Calculation results for crystals that contain cobalt, maximum atomic spin moment and band gap on the k-point mesh

VASP 6.6.1 was used with PBE+U to calculate the maximum atomic spin moment and band gap on the k-point mesh of 10 crystals that contain cobalt. The table gives the results. Gaps under 0.1 eV are given as zero.

```
crystal	structure	max. spin moment of an atom (μB)	gap on the k-point mesh (eV)
Eu2Ga2Co15	R-3m	6.7	0.00
Na5CoF8	R-3m	3.3	1.98
HfCo2O5	Cmcm	3.1	1.18
Sr4Co6O13	Fmm2	3.0	1.19
BaCoNiF6	Cc	2.8	3.57
CoAg2PdF7	Imma	2.8	0.00
NaCoAs3O9	Cc	2.8	1.71
Sr3CoGe5O14	P321	2.7	1.88
MgCo2O3	Immm	2.6	0.24
Rb2K4Co2O5	P4_2/mnm	2.5	1.59
```

The maximum atomic spin moment ranges from 2.5 μB for Rb2K4Co2O5 to 6.7 μB for Eu2Ga2Co15. Sorting by the band gap on the k-point mesh does not sort the maximum atomic spin moment in any clear way. Averaged over the 6 crystals that contain oxygen, the maximum atomic spin moment is 2.8 μB. Averaged over the others, it is 3.9 μB.